Here are 9 crystals that contain indium with their mean nearest-neighbour distance and formation energy. The values were calculated with r2SCAN, using VASP 6.6.1. The mean atomic mass is not a result of the calculations. It follows directly from the formula.

```
crystal      structure  mean nearest-neighbour distance (Å)  mean atomic mass (u)  formation energy (eV/atom)
Al4InAs4N          R3m                               2.3110                 53.64                       −0.46
AlIn2PN2         I-4m2                               2.1331                 52.60                       −0.45
Ga3In2As4N         R3m                               2.3447                 75.25                       −0.30
Al4InSb5           R3m                               2.6859                 83.15                       −0.24
AlGaIn2Sb4          Pm                               2.7076                101.67                       −0.22
In4Au4Sn3Sb         Pm                               2.8483                143.75                       −0.16
InSb              Cmcm                               2.9684                118.29                       −0.06
GaIn4B3N8         P3m1                               1.7943                 42.09                        0.00
KIn2SbC           P4mm                               2.5895                 80.50                        0.41
```

On the whole, the mean nearest-neighbour distance goes up with the mean atomic mass: where the mean atomic mass is higher, the mean nearest-neighbour distance is mostly larger too. An example that does not fit is In4Au4Sn3Sb, whose mean atomic mass of 143.75 u is higher than the 118.29 u of InSb, while its mean nearest-neighbour distance, at 2.8483 Å, is smaller than the 2.9684 Å of InSb. Of the crystals in the table, InSb has the largest mean nearest-neighbour distance (2.9684 Å) and GaIn4B3N8 the smallest mean nearest-neighbour distance (1.7943 Å).